The table below lists the elastic constant C44, density and volume per atom of 10 crystals of space group P3m1, calculated with PET-OMat-S in UPET 0.3.1.

\begin{tabular}{lrrr}
\hline
crystal & C44 (GPa) & density (g/cm³) & volume per atom (Å³) \\
\hline
B2AsN & 107.0 & 4.63 & 9.9 \\
TaWMo2CN3 & 215.0 & 12.11 & 10.5 \\
Co3Ni2Ru & 82.9 & 9.54 & 11.5 \\
CoCu5Ag2 & 34.4 & 9.21 & 13.4 \\
VMoAs2 & 153.4 & 7.79 & 15.8 \\
Be3HgSeS3 & 32.4 & 4.75 & 17.6 \\
AgGaS2 & 1.9 & 5.16 & 19.5 \\
InNiAuSn & 38.6 & 10.07 & 20.2 \\
YAuS2 & 12.1 & 5.89 & 24.7 \\
Cd4TeSeS2 & 12.6 & 5.07 & 29.5 \\
\hline
\end{tabular}

- TaWMo2CN3 has the highest elastic constant C44 in the set, at 215.0 GPa, while the lowest elastic constant C44 belongs to AgGaS2, at 1.9 GPa.
- Sorting the table by elastic constant C44 shows the volume per atom mostly decreasing as the elastic constant C44 increases.
- The rule does not hold for every pair. Although VMoAs2 has the higher elastic constant C44 (153.4 GPa, compared with 82.9 GPa for Co3Ni2Ru), its volume per atom of 15.8 Å³ is larger than the 11.5 Å³ of Co3Ni2Ru.
- For the other crystals the mean elastic constant C44 is 105.2 GPa, whereas the 4 crystals that contain sulfur average 14.8 GPa.